### Young's modulus and transverse speed of sound of crystals of space group C2/m

For 10 crystals of space group C2/m, the Young's modulus and transverse speed of sound below were calculated with PET-OMat-S in UPET.

```
crystal,Young's modulus (GPa),transverse speed of sound (km/s)
Ag3W5,114,1.614
CdPb5S6,57,1.748
Co2NiS4,123,3.025
HfTiMo2Si4,180,3.108
CoNi2,247,3.266
Co2IrRu,351,3.267
Co3Ni,244,3.272
Na3In2CoO6,147,3.368
MnCo3,250,3.460
TaV2CrC4,404,4.443
```

The transverse speed of sound ranges from 1.614 km/s for Ag3W5 to 4.443 km/s for TaV2CrC4. Crystals with a higher transverse speed of sound mostly have a higher Young's modulus. Compare Na3In2CoO6 and CoNi2: the transverse speed of sound is 3.368 km/s against 3.266 km/s, the Young's modulus 147 GPa against 247 GPa, so Na3In2CoO6 combines a higher transverse speed of sound with a Young's modulus that is lower.